# Band gap and volume per atom across crystals that contain lithium

The table lists 7 crystals that contain lithium with their band gap and volume per atom. I calculated all values with PBE in the unnamed plane-wave code.

| crystal | band gap (eV) | volume per atom (Å³) |
|---|---|---|
| Li8S3O (Pm-3m) | 3.027 | 13.6 |
| Li3Mg (P6_3/mmc) | 0.000 | 20.2 |
| Li3N (P6/mmm) | 1.062 | 11.1 |
| Li6BiSb (P-6m2) | 0.419 | 20.5 |
| Li7BiO6 (R3) | 1.974 | 10.1 |
| LiLa2MgAg4 (P4/mmm) | 0.000 | 24.0 |
| NaLiTaNbS6 (R3) | 0.927 | 20.8 |

Where the volume per atom is larger, the band gap is usually smaller. I note an exception in NaLiTaNbS6 and Li3Mg. The volume per atom is 20.8 Å³ for NaLiTaNbS6 and 20.2 Å³ for Li3Mg, and the band gap is 0.927 eV and 0.000 eV, so the band gap of NaLiTaNbS6 is larger.

With PBE, calculated volumes tend to exceed measured ones slightly, so the densities are slightly underestimated.